# Table of volume per atom and density for crystals that contain nitrogen

For 18 crystals that contain nitrogen, we calculated the volume per atom and density with MACE-MPA-0+D3(BJ), using MACE, and gathered the results in the table. The mean atomic mass is not a calculated result. It follows directly from each crystal's formula.

| crystal | mean atomic mass (u) | volume per atom (Å³) | density (g/cm³) |
|---|---|---|---|
| LiH2N (P-42_1m) | 5.74 | 7.39 | 1.290 |
| B6PN5 (P-6m2) | 13.82 | 9.76 | 2.351 |
| B4AsN3 (P-6m2) | 20.02 | 11.98 | 2.776 |
| Si3Ge3N8 (Pm) | 29.59 | 11.40 | 4.308 |
| Si3Ge3N8 (P-6) | 29.59 | 11.38 | 4.318 |
| Ge2SiN4 (I-42d) | 32.77 | 10.87 | 5.007 |
| Zr3Si2GeN8 (Pm) | 36.75 | 13.65 | 4.470 |
| Sc3InN4 (Pmm2) | 38.21 | 13.43 | 4.725 |
| YAlGa2N4 (Cmm2) | 38.92 | 12.54 | 5.153 |
| Sc2InN3 (P4/mmm) | 41.13 | 11.71 | 5.833 |
| Sc3GaIn2N6 (C2/m) | 43.19 | 11.46 | 6.257 |
| Ga2PN (Pm) | 46.11 | 15.38 | 4.978 |
| ZrNCl (Pmmn) | 46.89 | 20.18 | 3.859 |
| GaInN2 (Pmn2_1) | 53.14 | 13.38 | 6.593 |
| Si3Pb3N8 (Pm) | 58.42 | 13.75 | 7.056 |
| Sn3N4 (Fd-3m) | 58.88 | 12.99 | 7.525 |
| TaAgN2 (R-3m) | 79.21 | 13.49 | 9.748 |
| Hf3N4 (Fd-3m) | 84.50 | 12.89 | 10.888 |

The volume per atom generally follows the mean atomic mass. Crystals with a higher mean atomic mass mostly show a larger volume per atom, even if not all of them do. Compare Hf3N4 with Ga2PN. Hf3N4 has a higher mean atomic mass, 84.50 u against 46.11 u, and still its volume per atom, at 12.89 Å³, is smaller than that of Ga2PN, at 15.38 Å³. Likewise, Sc3GaIn2N6 has a higher mean atomic mass than Zr3Si2GeN8 (43.19 u and 36.75 u respectively), yet its volume per atom is smaller: 11.46 Å³, compared with 13.65 Å³ for Zr3Si2GeN8. Of all the crystals here, ZrNCl has the largest volume per atom (20.18 Å³) and LiH2N the smallest (7.39 Å³). Not all of these crystals are necessarily real. Calculations of this kind do not show which ones can be made, and a few exist only on paper.